## Change in volume per atom and distance to the site's neighbours of point defects in crystals that contain arsenic

For 7 point defects in crystals that contain arsenic, the table gives change in volume per atom and distance to the site's neighbours. The values come from MACE-MPA-0 calculations run in MACE.

| crystal | crystal structure | defect | change in volume (%) | mean distance to neighbours (Å) |
|---|---|---|---|---|
| CeAs | rock salt | 12.5% Zr | -3.97 | 2.8515 |
| Al3InAs4 | P-43m | Sn-doped, cell of 32 atoms | 1.73 | 2.6824 |
| GaAlAs2 | P3m1 | Zn-doped, cell of 36 atoms | 0.70 | 2.4892 |
| Al5As4P | R3m | Ge-doped, cell of 30 atoms | -0.53 | 2.4839 |
| Al4SbAs2P | Pmm2 | S-doped, cell of 32 atoms | -0.28 | 2.4836 |
| BaFeCoAs2 | I-4m2 | Mo-doped, cell of 25 atoms | 1.78 | 2.4529 |
| Al3BAs4 | P3m1 | O-doped, cell of 32 atoms | -4.63 | 2.0838 |

The largest distance to the site's neighbours in the table belongs to CeAs with 12.5% Zr, at 2.8515 Å, and the smallest to O-doped Al3BAs4, at 2.0838 Å. Change in volume per atom does not follow distance to the site's neighbours in any clear way here.